**Calculated values of band gaps for crystals of four elements**

Calculations with vdW-DF-C09, performed in SIESTA, yield the band gaps of the 9 crystals of four elements listed below. The structures used here are those obtained earlier by relaxation with r2SCAN. Mean atomic masses are included for reference. They are fixed by the formula and are not calculated quantities.

| crystal | structure | mean atomic mass (u) | band gap (eV) |
|---|---|---|---|
| KMgBiH6 | P3m1 | 30.94 | 2.39 |
| Cr2GeO4F2 | Pnma | 30.96 | 1.12 |
| MgHfAl2O6 | R32 | 35.28 | 3.89 |
| Al2GaAsP2 | Imm2 | 43.43 | 1.40 |
| Sr2ScTaO6 | P4/mmm | 49.71 | 1.29 |
| Al5GaIn2As8 | Imm2 | 64.60 | 0.80 |
| In3Co3Ni2Pd4 | P3m1 | 88.69 | 0.00 |
| ZnGaCuIr | I-4m2 | 97.72 | 0.00 |
| TaNbRu3W | P4mm | 126.82 | 0.00 |

A mean band gap of 2.10 eV is found for the 3 crystals that contain oxygen, and one of 0.77 eV for the rest. A larger band gap goes, as a rule, with a lower mean atomic mass. A counterexample is provided by Al2GaAsP2 and Cr2GeO4F2. The band gap is 1.40 eV for Al2GaAsP2 and 1.12 eV for Cr2GeO4F2, so that of Al2GaAsP2 is larger. The mean atomic mass is 43.43 u for Al2GaAsP2 and 30.96 u for Cr2GeO4F2, so that of Al2GaAsP2 is higher. It should be kept in mind that these calculations say nothing about whether all of the crystals can be made. Several of them exist only on paper.